For 10 crystals of four elements, the Poisson's ratio, shear modulus and mean nearest-neighbour distance come from calculations with MACE-MPA-0 in MACE. The table collects them.

\begin{tabular}{lrrrr}
\hline
crystal & structure & Poisson's ratio & shear modulus (GPa) & mean nearest-neighbour distance (Å) \\
\hline
ZrHf2VN4 & Cmmm & 0.287 & 119.1 & 2.2116 \\
NbAlCoCu & P4mm & 0.299 & 75.1 & 2.5185 \\
YScGa2O6 & P2\_1/c & 0.311 & 59.7 & 1.9308 \\
Ba4TiRuO8 & Cmmm & 0.287 & 47.2 & 2.2358 \\
Zr3TiPd4Sn4 & P-43m & 0.324 & 44.6 & 2.7273 \\
Ba2Na3SrP3 & Amm2 & 0.242 & 23.2 & 3.0659 \\
HfGeSn2O8 & Pmmm & 0.288 & 91.9 & 2.0246 \\
HfTiNbN3 & Cmmm & 0.320 & 114.4 & 2.1909 \\
YScIn2N4 & C2/m & 0.268 & 76.9 & 2.3121 \\
AlIn2As2P & Cm & 0.318 & 27.5 & 2.4807 \\
\hline
\end{tabular}

The data give no clear trend between the mean nearest-neighbour distance and the Poisson's ratio. The Poisson's ratio is highest for Zr3TiPd4Sn4 (0.324) and lowest for Ba2Na3SrP3 (0.242). The mean Poisson's ratio is 0.310 for the 3 crystals that contain titanium, and 0.288 for the others.

Not every crystal here is known to exist. Some are only hypothetical, and the calculations cannot tell which can be made.